Computed work function, mean nearest-neighbour distance and density of states near the Fermi level for films with (001) faces that contain sulfur

Using PBEsol in the unnamed code, work function, mean nearest-neighbour distance and density of states near the Fermi level were calculated for 13 films with (001) faces that contain sulfur, and the table gives the results.

```
crystal          crystal structure                     film  work function (eV)  mean nearest-neighbour distance (Å)  DOS within 0.2 eV of the Fermi level (states/eV per atom)
LuYS2(001)                       –   11 Å, Y at the surface                2.51                               2.6705                                                       0.48
LuS(001)                 rock salt                   13.3 Å                2.53                               2.6020                                                       0.38
LuZrS2(001)                      –  11 Å, Zr at the surface                3.25                               2.5990                                                       0.53
Sn4S5(001)                    I4/m                    5.5 Å                4.64                               2.5813                                                       0.41
LuScS2(001)                      –  11 Å, Sc at the surface                2.88                               2.5741                                                       0.61
TaTeS(001)                   I-4m2                   15.7 Å                4.74                               2.5487                                                       0.52
NiSbS(001)                   P2_13                   11.7 Å                4.70                               2.3520                                                       0.44
TiCr2S4(001)                  C2/m                   15.8 Å                4.80                               2.3256                                                       0.64
Cu4BiAs3S4(001)                  –  11 Å, Bi at the surface                4.30                               2.2444                                                       0.39
Co3Se3S(001)                     –   11 Å, S at the surface                5.30                               2.2107                                                       0.93
Ni5P8S2(001)                     –   14 Å, S at the surface                5.11                               2.1934                                                       0.36
CoS2(001)                     Pa-3                    8.1 Å                4.89                               2.1758                                                       0.48
CuAsS(001)                    Pnma                    5.4 Å                4.71                               2.1539                                                       0.30
```

Co3Se3S(001) shows the highest density of states near the Fermi level here (0.93 states/eV per atom), CuAsS(001) the lowest (0.30 states/eV per atom). Comparing the density of states near the Fermi level with the mean nearest-neighbour distance row by row gives no clear pattern.